Below are volume per atom and Fermi velocity of 10 crystals of two elements, calculated with SCAN using VASP 6.6.1. Mean atomic masses come straight from the formulas, not from the calculations.

```
crystal	structure	volume per atom (Å³)	mean atomic mass (u)	mean Fermi velocity (×10⁵ m/s)
Li3La	Fm-3m	26.462	39.9	2.36
Pt2Mo	I4/mmm	15.063	162.0	2.65
InSb	rock salt	27.696	118.3	10.57
NbSi2	I4/mmm	14.713	49.7	7.34
PdSe	P4_2/mmc	21.544	92.7	2.60
NaBi	P4/mmm	27.724	116.0	11.35
LiSi	Immm	18.964	17.5	6.79
NbW	Cmme	16.670	138.4	6.34
NaP	P4/mmm	17.350	27.0	11.38
Co2Pd	CdI2 type	12.172	74.8	3.90
```

Fermi velocity does not follow volume per atom in any clear way here. Fermi velocity ranges from 2.36 ×10⁵ m/s for Li3La up to 11.38 ×10⁵ m/s for NaP.